Lattice parameter a and formation energy of crystals of space group P4_32_12

Given below are lattice parameter a and formation energy of 8 crystals of space group P4_32_12, as calculated with PBEsol using GPAW.

```
crystal	a (Å)	formation energy (eV/atom)
TeO2	4.812	-1.115
ZnP2	5.031	-0.246
HgP2	5.268	-0.012
CdP2	5.269	-0.124
Ba3Si2	6.196	-0.412
Ba3Ge2	6.247	-0.567
Ba3Sn2	6.558	-0.695
Ba3Pb2	6.646	-0.610
```

No clear relation between the formation energy and the lattice parameter a is seen in this table. The formation energy ranges from -1.115 eV/atom for TeO2 to -0.012 eV/atom for HgP2.